Effective electron mass and band gap for a set of crystals that contain oxygen

This table holds calculated values for 7 crystals that contain oxygen. It gives their effective electron mass and band gap. LDA in Quantum ESPRESSO was used. All structures had been relaxed with PBEsol first. That is a different method from the one used here.

| crystal | structure | electron mass (mₑ) | band gap (eV) |
|---|---|---|---|
| CaCdO2 | P-3m1 | 0.28 | 1.123 |
| LaAs3O8 | Cm | 1.36 | 1.885 |
| BaSrZr2O6 | Pmm2 | 0.56 | 3.210 |
| TiO2 | P4_12_12 | 0.91 | 3.265 |
| LaScAl2O6 | P-3m1 | 0.42 | 3.550 |
| BaSrHf2O6 | I-42m | 0.65 | 3.913 |
| Ba3Ta2O8 | R-3m | 0.42 | 4.383 |

The band gap ranges from 1.123 eV for CaCdO2 to 4.383 eV for Ba3Ta2O8. The band gap varies without a clear pattern as the effective electron mass changes. Mean band gap of the 3 crystals that contain barium: 3.835 eV. Mean band gap of the others: 2.456 eV. LDA tends to give band gaps below the measured ones.